# Point defects in crystals that contain manganese: distance to the site's neighbours and substitution energy

We calculated the distance to the site's neighbours and substitution energy of 12 point defects in crystals that contain manganese with PBEsol, using VASP 6.6.1. The results are shown in the table below.

| crystal | crystal structure | defect | mean distance to neighbours (Å) | substitution energy (eV) |
|---|---|---|---|---|
| MnCoB4 | Pmm2 | Ga-doped, cell of 24 atoms | 2.1868 | 3.28 |
| MnH4Cl2O2 | C2/m | Se-doped, cell of 36 atoms | 2.1542 | 1.97 |
| MnCO3 | R-3c | Cu-doped, cell of 40 atoms | 2.1612 | 1.89 |
| MnO | R-3m | Fe-doped, −3.6% biaxial strain in the (0001) plane, cell of 28 atoms | 2.1368 | 0.87 |
| MnCo2Si | Heusler | Ga-doped, cell of 32 atoms | 2.4885 | 0.77 |
| MnSe | R-3m | P-doped, cell of 28 atoms | 2.3848 | 0.68 |
| MgMnTeSe | Cm | Bi-doped, cell of 32 atoms | 2.9598 | 0.62 |
| MgMnO2 | C2/m | Cr-doped, cell of 32 atoms | 2.1528 | 0.37 |
| Mn2Co21B6 | Fm-3m | Pt-doped, cell of 29 atoms | 2.5114 | 0.23 |
| MnAl12 | Im-3 | Si-doped, cell of 26 atoms | 2.7405 | 0.15 |
| MnAl2Ni3 | P4/mmm | Pd-doped, cell of 24 atoms | 2.5639 | -0.29 |
| MnAuSb | half-Heusler | Ti-doped, cell of 24 atoms | 2.7556 | -0.61 |

Of all the crystals in the table, Bi-doped MgMnTeSe has the largest distance to the site's neighbours, at 2.9598 Å, and Fe-doped MnO has the smallest distance to the site's neighbours, at 2.1368 Å. There is a tendency in the table: where the distance to the site's neighbours is larger, the substitution energy is usually lower. It is a tendency, not a strict law, so some crystals may not follow it. One exception is given by Ga-doped MnCoB4 and Fe-doped MnO, with values of distance to the site's neighbours of 2.1868 Å and 2.1368 Å and values of substitution energy of 3.28 eV and 0.87 eV. Here the crystal with the larger distance to the site's neighbours, Ga-doped MnCoB4, has the higher substitution energy. On average, the distance to the site's neighbours is 2.1513 Å for the 4 crystals that contain oxygen and 2.5739 Å for all the others.